Here we compare 8 crystals that contain scandium by their band gaps. The values are not measured but calculated, with PBE in ABINIT 10.8.3. The calculations use structures that had previously been relaxed with LDA. Unlike the other columns, the mean atomic mass was not calculated but taken from the formula.

| crystal | structure | mean atomic mass (u) | band gap (eV) |
|---|---|---|---|
| ScZnInO4 | R3m | 41 | 2.026 |
| Sc3Fe2Si3 | Cmcm | 41 | 0.000 |
| ScInO3 | P6_3/mmc | 42 | 2.582 |
| BaScO2F | P4/mmm | 47 | 3.231 |
| ScInN2 | P3m1 | 47 | 1.621 |
| Ba2ScGaO4F2 | I4/mmm | 49 | 3.661 |
| ScInSe3 | P6_3/mmc | 79 | 0.271 |
| CsSc3Au2Te6 | C2/m | 119 | 0.000 |

The mean band gap is 2.875 eV for the 4 crystals that contain oxygen and 0.473 eV for the rest of the table. In this table, mean atomic mass and band gap show no clear relation to each other.